The values in the following table are volume per atom and maximum atomic spin moment for 17 crystals that contain aluminium, all computed with PBE in VASP.

```
crystal        structure  volume per atom (Å³)  max. spin moment of an atom (μB)
MnAl4Ru15         P4/mmm                  13.8                               1.9
AlNi4Re24          I-43m                  15.0                               0.0
Ce2AlCo2As          P4mm                  19.4                               0.6
Hf3Al2FeC          Fd-3m                  15.4                               0.3
LaAl2Co             Cmcm                  19.7                               0.0
AlInFe2Cu2         P-6m2                  14.0                               2.4
AlFe3         Cu3Au type                  12.2                               2.3
Al2Co6Hg3       P6_3/mcm                  15.0                               1.6
Gd2Al4Ga4Co       P4/mmm                  18.4                               6.8
BaAl2NiAu         P4/nmm                  21.3                               0.0
MnAl2O4           spinel                  10.1                               4.4
Cr3Al4C6            R-3m                  10.2                               1.9
V3Al9Ge         P6_3/mmc                  15.8                               0.0
ScMn8Al4              C2                  13.3                               2.2
Al3FeO6               R3                   9.2                               4.0
Cr6Al3Ga2         P6_3mc                  14.2                               2.3
Ba2Al4Co2Pd3        Cmce                  19.9                               0.0
```

In most pairs of crystals, the one with the larger volume per atom has the smaller maximum atomic spin moment. The tendency does not hold for Gd2Al4Ga4Co and Cr3Al4C6. Although Gd2Al4Ga4Co has the larger volume per atom, 18.4 Å³ compared with 10.2 Å³, its maximum atomic spin moment of 6.8 μB is larger than the 1.9 μB of Cr3Al4C6.